## Crystals of space group C2/m, calculated formation energies

For 12 crystals of space group C2/m, the table lists formation energies as calculated at the PBEsol level in VASP 6.6.1. Note on the table: the mean atomic mass is taken from the formula and is not a calculated quantity.

```
crystal     mean atomic mass (u)  formation energy (eV/atom)
In2Cu                       97.7                       0.098
Nb3Al8                      45.0                      -0.343
MnCuO2                      37.6                      -1.221
Cd2Ge3                      88.5                       0.218
BaNi2GeAs                   80.5                      -0.585
MgHgTe10                   125.1                      -0.031
In2BiSbSe4                 109.5                      -0.339
TaInN2O                     68.0                      -1.003
RuGe                        86.8                      -0.120
NaLiMo2O4                   35.7                      -1.933
Ta2VC3                      74.8                      -0.590
Zn2Cu5                      64.1                      -0.051
```

Crystals with a higher formation energy mostly have a higher mean atomic mass as well. Zn2Cu5 goes against this. Its formation energy is higher than that of BaNi2GeAs (-0.051 eV/atom against -0.585 eV/atom), yet its mean atomic mass is lower (64.1 u against 80.5 u). Nb3Al8 and TaInN2O likewise go against the tendency. Although Nb3Al8 has the higher formation energy of the two, at -0.343 eV/atom versus -1.003 eV/atom for TaInN2O, its mean atomic mass of 45.0 u is lower than that of TaInN2O, which is 68.0 u. Although the formation energy of Nb3Al8 (-0.343 eV/atom) is close to that of In2BiSbSe4 (-0.339 eV/atom), their values of mean atomic mass, 45.0 u and 109.5 u, are well separated. The formation energy is highest for Cd2Ge3 and lowest for NaLiMo2O4.

Calculations of this kind do not show whether all of these crystals can be made, and some of them exist only on paper.